Below you'll find 18 crystals that contain fluorine with their band gap and maximum atomic spin moment. These are calculated values. The method was PBE, run in CP2K 2026.2. Mean atomic mass needs no calculation here. The formula alone gives it.

```
crystal,band gap (eV),mean atomic mass (u),max. spin moment of an atom (μB)
CsLiCuF4 (P4/mmm),0.783,39.91,0.822
Cs2ZrCu3F12 (R-3m),2.058,43.09,0.832
TiInF4 (P-43m),0.000,39.78,0.983
Li3CuF6 (Pna2_1),2.333,19.84,1.202
Ni4S5F3 (Imm2),0.000,37.67,1.309
KNiF3 (cubic perovskite),1.753,30.96,1.605
NiF2 (rutile),1.546,32.23,1.666
CoF2 (P4_2/mnm),0.805,32.31,2.768
K4MnPtF12 (R-3m),2.279,35.24,2.815
ZrVF6 (Fm-3m),1.340,32.02,2.969
NaLiCr2F8 (Immm),1.605,23.83,3.010
K2CrTlF6 (Fm-3m),2.449,44.86,3.064
Li4CoF7 (F-43m),0.000,18.31,3.212
Mn2HF (P-4m2),0.000,32.47,3.860
Li4MnF7 (F-43m),0.000,17.97,3.894
NaMn7O7F (P3m1),0.000,33.66,4.893
MgMn2F6 (P-3m1),2.425,27.57,4.959
MgMn3F8 (Immm),2.394,28.43,5.006
```

The maximum atomic spin moment hardly differs between CoF2 and K4MnPtF12 (2.768 μB and 2.815 μB). The band gap does: 0.805 eV for CoF2, 2.279 eV for K4MnPtF12. Maximum atomic spin moment and band gap don't seem to be related here in any clear way. The mean band gap is 2.160 eV for the 3 crystals that contain potassium. It is 1.019 eV for all others.